## Values of maximum atomic spin moments for crystals of space group Pna2_1 that contain oxygen

Below are 6 crystals of space group Pna2_1 that contain oxygen with their maximum atomic spin moments. The values come from calculations with r2SCAN, run in VASP. The structures were relaxed with PBE+U before these calculations. The mean atomic mass needs no calculation. The formula alone fixes it.

| crystal | max. spin moment of an atom (μB) | mean atomic mass (u) |
|---|---|---|
| CsMnGeO4 | 3.73 | 46 |
| KMnBiO4 | 2.75 | 52 |
| BaSrMnO4 | 2.65 | 49 |
| RbCoAsO4 | 2.65 | 40 |
| RbNiGeO4 | 1.97 | 40 |
| KVGeO4 | 1.82 | 32 |

A higher mean atomic mass goes with a larger maximum atomic spin moment in most cases here. Compare KMnBiO4 and CsMnGeO4. The mean atomic mass is higher for KMnBiO4 (52 u) than for CsMnGeO4 (46 u). The maximum atomic spin moment is smaller for KMnBiO4 (2.75 μB) than for CsMnGeO4 (3.73 μB).

CsMnGeO4 has the largest maximum atomic spin moment in the table, 3.73 μB. KVGeO4 has the smallest maximum atomic spin moment, 1.82 μB. The table can be split by whether the crystals contain manganese. The 3 that do have a mean maximum atomic spin moment of 3.04 μB. The others have a mean of 2.15 μB. Such calculations leave open whether the crystals can be made. Some of them have not gone beyond paper.